Calculated elastic constant C12 and formation energy of crystals of space group P-3m1 that contain oxygen

The elastic constant C12 and formation energy of 20 crystals of space group P-3m1 that contain oxygen were computed with MACE-MPA-0 in MACE 0.3.16. The table collects the results.

<table>
<tr><th>crystal</th><th>C12 (GPa)</th><th>formation energy (eV/atom)</th></tr>
<tr><td>Ti4Al2CO</td><td>95.0</td><td>−1.111</td></tr>
<tr><td>HfAu2PbO4</td><td>74.9</td><td>−1.428</td></tr>
<tr><td>TiZnAg2O4</td><td>67.9</td><td>−1.430</td></tr>
<tr><td>HfZnCu2O4</td><td>90.4</td><td>−1.615</td></tr>
<tr><td>AlInCu2O4</td><td>81.5</td><td>−1.644</td></tr>
<tr><td>ScGa3Cu4O8</td><td>67.9</td><td>−1.710</td></tr>
<tr><td>ZrPb2O6</td><td>73.1</td><td>−1.726</td></tr>
<tr><td>Li2Mg2Pb2O5</td><td>78.9</td><td>−1.815</td></tr>
<tr><td>AlGaIn2O4</td><td>98.9</td><td>−1.855</td></tr>
<tr><td>Mg2HgO3</td><td>83.9</td><td>−1.905</td></tr>
<tr><td>SrPbO2</td><td>77.6</td><td>−1.916</td></tr>
<tr><td>Ca2Li2Mg2O5</td><td>79.0</td><td>−2.627</td></tr>
<tr><td>LuScIn2O6</td><td>149.4</td><td>−2.647</td></tr>
<tr><td>HfAl2CdO6</td><td>116.4</td><td>−2.761</td></tr>
<tr><td>LaSc2AlO6</td><td>160.2</td><td>−3.220</td></tr>
<tr><td>ScAl3O6</td><td>166.7</td><td>−3.220</td></tr>
<tr><td>LaYTi2O6</td><td>116.2</td><td>−3.279</td></tr>
<tr><td>Ba3ZrHf2O9</td><td>92.4</td><td>−3.478</td></tr>
<tr><td>LaYSc2O6</td><td>111.2</td><td>−3.650</td></tr>
<tr><td>LaLu2YO6</td><td>128.1</td><td>−3.704</td></tr>
</table>

For the 5 crystals that contain scandium, the mean elastic constant C12 is 131.1 GPa, against 90.3 GPa for the rest. Crystals with a higher elastic constant C12 mostly have a lower formation energy.

Ti4Al2CO and SrPbO2 go against this tendency. The elastic constant C12 of Ti4Al2CO is higher (95.0 GPa against 77.6 GPa), yet its formation energy is higher (−1.111 eV/atom against −1.916 eV/atom). A second deviation occurs for LuScIn2O6 and Ba3ZrHf2O9. Although the elastic constant C12 of LuScIn2O6 is higher (149.4 GPa against 92.4 GPa), its formation energy is higher (−2.647 eV/atom against −3.478 eV/atom).